The following table reports calculated values of the minimum optical phonon frequency and minimum direct gap for 18 crystals of space group P3m1, obtained at the PBE+D3 level in CP2K 2026.2. Mean atomic masses are included for reference and follow from the formulas rather than from any calculation.

| crystal | min. optical phonon at Γ (cm⁻¹) | minimum direct gap (eV) | mean atomic mass (u) |
|---|---|---|---|
| Zn3SeS2 | 105.86 | 1.487 | 56.5 |
| LuBiO3 | 74.24 | 1.535 | 86.4 |
| Sn4SeS7 | 69.05 | 1.238 | 64.9 |
| ZnCdSe2 | 62.85 | 0.677 | 83.9 |
| CaGaSiH | 153.71 | 1.316 | 34.7 |
| GaAlP2 | 123.02 | 1.592 | 39.7 |
| Zn3HgTe4 | -46.17 | 0.460 | 113.4 |
| AlB2AsP2 | 105.05 | 1.594 | 30.9 |
| Ag2PbAsI | 19.99 | 0.659 | 125.0 |
| ZnPbTe2 | -31.61 | 1.256 | 131.9 |
| Al4TeSeS2 | 22.83 | 1.206 | 47.3 |
| Al2GaAs3 | -25.30 | 1.028 | 58.1 |
| GaInP2 | 24.26 | 0.522 | 61.6 |
| Al2GaSb3 | 47.49 | 0.483 | 81.5 |
| SiPbP2 | 60.71 | 0.757 | 74.3 |
| Al2GaP3 | 97.65 | 2.073 | 36.1 |
| Cd3Te2Se | 21.80 | 0.294 | 111.9 |
| CaGaGeH | 138.91 | 0.848 | 45.9 |

- Taken together, the entries show the mean atomic mass falling as the minimum optical phonon frequency grows in most cases, so that a higher minimum optical phonon frequency mostly goes with a lower mean atomic mass.
- One pair that goes against it is LuBiO3 and Al4TeSeS2. Although LuBiO3 has the higher minimum optical phonon frequency, 74.24 cm⁻¹ compared with 22.83 cm⁻¹, its mean atomic mass of 86.4 u is higher than the 47.3 u of Al4TeSeS2.
- The comparison of ZnCdSe2 with Al2GaAs3 also breaks the pattern: with 62.85 cm⁻¹ against -25.30 cm⁻¹, ZnCdSe2 has the higher minimum optical phonon frequency of the two, while its mean atomic mass (83.9 u) is higher than that of Al2GaAs3 (58.1 u).
- Replacing one element by the next heavier member of its group, as in Al2GaP3 97.65 cm⁻¹, Al2GaAs3 -25.30 cm⁻¹, Al2GaSb3 47.49 cm⁻¹, does not shift the minimum optical phonon frequency consistently in one direction.

Where the table reports a negative phonon frequency, this should be read as an imaginary frequency, which in turn shows that the crystal is not stable in the form considered.